The table below lists the band gap, ionisation energy and electron affinity of 13 films with (10-11) faces, all calculated with HSE06 in the unnamed code.

| crystal | crystal structure | film | band gap (eV) | ionisation energy (eV) | electron affinity (eV) |
|---|---|---|---|---|---|
| SrTa2O6(10-11) | P-31m | 10.4 Å | 5.99 | 8.17 | 2.18 |
| ZrGe2O6(10-11) | P-31m | 12.4 Å | 5.02 | 8.24 | 3.22 |
| Sc6TeO12(10-11) | R-3 | 11.8 Å | 4.73 | 7.19 | 2.45 |
| TiZnO3(10-11) | R-3 | 16.7 Å | 4.65 | 7.74 | 3.10 |
| MgGeO3(10-11) | R-3 | 12.3 Å | 4.29 | 7.06 | 2.77 |
| Hf2CN4(10-11) | P-3m1 | 5.7 Å | 3.94 | 6.28 | 2.33 |
| CaSnO3(10-11) | R-3 | 9.1 Å | 3.80 | 6.03 | 2.22 |
| CoAs2O6(10-11) | P-31m | 6.1 Å | 3.77 | 8.41 | 4.65 |
| ZnGeO3(10-11) | R-3 | 8.2 Å | 3.58 | 8.25 | 4.67 |
| Si(10-11) | P6_3/mmc | 4.4 Å, H-capped | 2.44 | 5.53 | 3.09 |
| GeO2(10-11) | P3_121 | 13.8 Å | 2.16 | 8.68 | 6.53 |
| SrMg2As2(10-11) | P-3m1 | 13.5 Å | 2.06 | 4.16 | 2.10 |
| MgZn2N2(10-11) | P-3m1 | 7.7 Å | 1.44 | 4.42 | 2.98 |

As a rule, though not without exceptions, the crystals whose electron affinity is larger are also those whose ionisation energy is higher. You can see an exception in Si(10-11) and SrTa2O6(10-11): Si(10-11) has the larger electron affinity of the two, 3.09 eV compared with 2.18 eV, and still its ionisation energy (5.53 eV) is lower than that of SrTa2O6(10-11) (8.17 eV).

You will find one more exception when you look at MgZn2N2(10-11) and Hf2CN4(10-11): the electron affinity of MgZn2N2(10-11) is larger, 2.98 eV against 2.33 eV, while its ionisation energy is still lower, 4.42 eV compared with 6.28 eV. Compare TiZnO3(10-11) and Si(10-11): their electron affinity is almost the same (3.10 eV and 3.09 eV), but their ionisation energy clearly differs, 7.74 eV against 5.53 eV. For the 4 crystals in the table that contain germanium, the electron affinity averages 4.30 eV. The other crystals have a mean electron affinity of 2.79 eV.